Each of the 7 crystals of space group R-3c that contain oxygen in the table was calculated with WC in SIESTA, and the rows give the resulting density, band gap and lattice parameter c.

```json
[
  {"crystal": "YAlO3", "density (g/cm³)": 5.39, "band gap (eV)": 5.0, "c (Å)": 12.6216},
  {"crystal": "YScO3", "density (g/cm³)": 4.91, "band gap (eV)": 3.7, "c (Å)": 13.4805},
  {"crystal": "SrZrO3", "density (g/cm³)": 5.45, "band gap (eV)": 3.6, "c (Å)": 14.1244},
  {"crystal": "LiTaO3", "density (g/cm³)": 7.36, "band gap (eV)": 3.2, "c (Å)": 13.5778},
  {"crystal": "AlBiO3", "density (g/cm³)": 8.70, "band gap (eV)": 2.3, "c (Å)": 12.9841},
  {"crystal": "NbCuO3", "density (g/cm³)": 6.18, "band gap (eV)": 0.4, "c (Å)": 14.1246},
  {"crystal": "CuBiO3", "density (g/cm³)": 8.02, "band gap (eV)": 0.0, "c (Å)": 14.6891}
]
```

Crystals with a larger band gap tend to have a smaller lattice parameter c. SrZrO3 and AlBiO3 go against this tendency: SrZrO3 has the larger band gap (3.6 eV against 2.3 eV), yet its lattice parameter c is larger, 14.1244 Å against 12.9841 Å. The lattice parameter c spans from 12.6216 Å for YAlO3 to 14.6891 Å for CuBiO3.